The Young's modulus and longitudinal speed of sound of crystals that contain titanium

This table gives 15 crystals that contain titanium and their Young's modulus and longitudinal speed of sound. All values come from PET-OMAD-S calculations run in UPET. These calculations do not tell whether each crystal can be made. Some are known only on paper.

| crystal | structure | Young's modulus (GPa) | longitudinal speed of sound (km/s) |
|---|---|---|---|
| ZrTi2CN2 | I4/mmm | 391 | 8.739 |
| TiNbSi4 | F222 | 268 | 7.749 |
| TiNb3Si2C6 | P3m1 | 176 | 7.471 |
| Zr2HfTiN4 | P-6m2 | 360 | 7.054 |
| ZrTiMo2Si4 | Pm | 249 | 7.009 |
| HfTiNbN3 | P3m1 | 364 | 6.962 |
| Ti3Ta2Al11 | P4mm | 183 | 6.297 |
| HfTi2SiC4 | P3m1 | 115 | 6.194 |
| HfTiTaN3 | P-3m1 | 351 | 6.188 |
| TiPdSi2 | Pmc2_1 | 125 | 5.855 |
| TiMo3 | R-3m | 189 | 5.830 |
| Ti3NbGe2 | I4mm | 144 | 5.618 |
| Ti2Zn3Rh3 | Fmmm | 149 | 5.232 |
| LuTi3H8 | Pm-3m | 95 | 4.991 |
| TiTa2W3 | P2/m | 151 | 4.196 |

The longitudinal speed of sound and the Young's modulus tend to rise together. A higher longitudinal speed of sound usually goes with a higher Young's modulus. TiNb3Si2C6 and HfTiTaN3 are an exception. TiNb3Si2C6 has the higher longitudinal speed of sound (7.471 km/s against 6.188 km/s). Yet its Young's modulus is lower, at 176 GPa against 351 GPa. The Young's modulus ranges from 95 GPa for LuTi3H8 to 391 GPa for ZrTi2CN2. The table holds 4 crystals that contain nitrogen. The mean Young's modulus is 366 GPa for these and 168 GPa for the rest. The longitudinal speed of sound of HfTi2SiC4 and HfTiTaN3 is nearly the same (6.194 km/s and 6.188 km/s). Their Young's modulus values, 115 GPa and 351 GPa, are clearly apart.